Carbon vacancies in crystals that contain carbon compared by maximum shift of a host atom, maximum atomic spin moment, gap between filled and empty levels and defect formation energy

Values: maximum shift of a host atom, maximum atomic spin moment, gap between filled and empty levels and defect formation energy of 8 carbon vacancies in crystals that contain carbon, obtained from PBEsol calculations run in VASP.

```
crystal     crystal structure                                                                                defect  max. shift of a host atom (Å)  max. spin moment of an atom (μB)  gap between filled and empty levels (eV)  defect formation energy (eV)
BaC2S2N2                 C2/c                                                           C vacancy, cell of 27 atoms                          1.103                               0.7                                      1.06                          1.82
ZnCdC4S4N4                I-4                                                           C vacancy, cell of 27 atoms                          0.997                               0.7                                      0.62                          1.86
Al4C3                    R-3m   C vacancy (6-fold site), +1.5% biaxial strain in the (0001) plane, cell of 48 atoms                          0.098                               0.0                                      0.22                          2.45
CO2                  P4_12_12                                                           C vacancy, cell of 23 atoms                          0.115                               0.7                                      0.13                          5.12
C                    I4_1/amd                    C vacancy, −1% biaxial strain in the (001) plane, cell of 31 atoms                          0.102                               0.3                                      0.00                          6.62
MgCO3                    R-3c                                                           C vacancy, cell of 29 atoms                          0.059                               1.0                                      0.00                         10.27
CaMgC2O6                  R-3                                                           C vacancy, cell of 39 atoms                          0.371                               0.5                                      0.00                         10.02
SiC3                      R3m  C vacancy (next to 4 C), −0.75% biaxial strain in the (0001) plane, cell of 27 atoms                          0.345                               0.3                                      0.00                          4.76
```

Mean gap between filled and empty levels: 0.04 eV for the 3 crystals that contain oxygen, 0.38 eV for the rest. Where the defect formation energy is higher, the gap between filled and empty levels tends to be smaller. The C vacancy in CO2 goes against this: its defect formation energy is higher than that of the C vacancy in SiC3 (5.12 eV against 4.76 eV), yet its gap between filled and empty levels is larger (0.13 eV against 0.00 eV). The energies given are those of neutral defects, taking atoms from or giving them to the pure elements.